### Volume per atom and minimum direct gap of crystals that contain hydrogen

For this exercise I calculated the volume per atom and minimum direct gap of 14 crystals that contain hydrogen with HSE06+D3, running VASP 6.6.1, and collected the results in the table below. The mean atomic mass in the table is not a result of the calculations. It follows from the formula alone.

| crystal | structure | volume per atom (Å³) | minimum direct gap (eV) | mean atomic mass (u) |
|---|---|---|---|---|
| H5C9SClO | P-1 | 11.51 | 2.076 | 11.6 |
| HC5SIO | P2_1/c | 17.26 | 2.042 | 26.2 |
| H4SeC7 | Pbca | 11.88 | 3.433 | 13.9 |
| TeH3C4 | P2_1/c | 14.03 | 2.848 | 22.3 |
| MoH3F3 | R3m | 8.29 | 4.705 | 22.3 |
| H4C5 | P2_1/c | 9.53 | 4.099 | 7.1 |
| HgH6C2 | P2_1/c | 11.24 | 5.376 | 25.6 |
| PbH22C16Br6N2F2 | P-1 | 12.81 | 2.153 | 19.7 |
| HC4BrN | P-1 | 14.22 | 2.324 | 20.4 |
| H4SeCN2 | P2_1/c | 13.05 | 4.902 | 15.4 |
| ZnH6C2 | P2_1/c | 9.99 | 5.667 | 10.6 |
| H4CN2O | P2_1/c | 8.92 | 6.357 | 7.5 |
| H3SeC4 | P2_1/c | 12.70 | 3.341 | 16.3 |
| CdH6C2 | P2_1/c | 10.86 | 5.054 | 15.8 |

The largest minimum direct gap in the table belongs to H4CN2O (6.357 eV), the smallest to HC5SIO (2.042 eV). Crystals with a larger minimum direct gap mostly have a smaller volume per atom.

There are exceptions, such as H4SeCN2 and H5C9SClO: H4SeCN2 has the larger minimum direct gap (4.902 eV against 2.076 eV), yet its volume per atom is larger (13.05 Å³ against 11.51 Å³). H5C9SClO and HC5SIO have nearly the same minimum direct gap (2.076 eV and 2.042 eV) but clearly different volumes per atom (11.51 Å³ and 17.26 Å³). Moving one element down its group gives ZnH6C2 5.667 eV, CdH6C2 5.054 eV, HgH6C2 5.376 eV. The minimum direct gap follows no steady trend here.